Below are the mean nearest-neighbour distance, ionisation energy and band gap of 9 films with (11-20) faces that contain sulfur. These were computed, not measured. We used r2SCAN as run in VASP.

| crystal | crystal structure | film | mean nearest-neighbour distance (Å) | ionisation energy (eV) | band gap (eV) |
|---|---|---|---|---|---|
| RbYS2(11-20) | R-3m | 4.1 Å | 2.79 | 5.43 | 3.494 |
| CdPbTeS(11-20) | R3m | 6.3 Å | 2.68 | 5.24 | 2.185 |
| NaYbS2(11-20) | R-3m | 7.7 Å | 2.62 | 5.32 | 3.011 |
| CdHgTeS(11-20) | P3m1 | 8.7 Å | 2.57 | 5.76 | 1.421 |
| Cd2SeS(11-20) | P3m1 | 6.3 Å | 2.53 | 6.18 | 2.278 |
| Cd4HgS5(11-20) | R3m | 6.2 Å | 2.49 | 6.00 | 1.876 |
| Zr2HfS6(11-20) | P-3m1 | 9.4 Å | 2.49 | 5.41 | 0.530 |
| MgZnSeS(11-20) | R3m | 6.0 Å | 2.35 | 6.21 | 3.052 |
| Zn2BeS3(11-20) | P3m1 | 7.3 Å | 2.17 | 6.47 | 3.559 |

We saw a tendency in the table. Where the mean nearest-neighbour distance was larger, the ionisation energy was mostly lower. An exception appeared with RbYS2(11-20). Its mean nearest-neighbour distance of 2.79 Å exceeded the 2.62 Å of NaYbS2(11-20). Its ionisation energy of 5.43 eV was nonetheless higher than that of NaYbS2(11-20), which was 5.32 eV.

The same happened with CdHgTeS(11-20) and Zr2HfS6(11-20). CdHgTeS(11-20) had a larger mean nearest-neighbour distance (2.57 Å for CdHgTeS(11-20), 2.49 Å for Zr2HfS6(11-20)). But its ionisation energy was higher, at 5.76 eV compared with 5.41 eV. Of all the crystals, Zn2BeS3(11-20) reached the highest ionisation energy: 6.47 eV. CdPbTeS(11-20) had the lowest ionisation energy: 5.24 eV.